### Band gaps of crystals that contain indium

Calculated values of band gaps for 10 crystals that contain indium follow. Method: r2SCAN. Program: GPAW. Structures had been relaxed with PBEsol before these calculations. Mean atomic mass is derived from composition and is not a calculated result.

| crystal | band gap (eV) | mean atomic mass (u) |
|---|---|---|
| ScAlIn2O6 (P4/mmm) | 0.0 | 39.76 |
| YSc2InN4 (Pmm2) | 1.2 | 43.71 |
| Al3InCu2 (Fmm2) | 0.0 | 53.81 |
| Al3InAs3P (Amm2) | 1.7 | 56.44 |
| InCl (Cmcm) | 1.0 | 75.13 |
| ZnIn2Se4 (I-4) | 1.5 | 87.27 |
| InCu (P3m1) | 0.0 | 89.18 |
| In4As3P (Amm2) | 0.3 | 89.38 |
| AlGaIn2Sb4 (I-42m) | 0.6 | 101.67 |
| InBi (R-3m) | 0.0 | 161.90 |

In this table, the mean atomic mass does not follow the band gap in any clear way.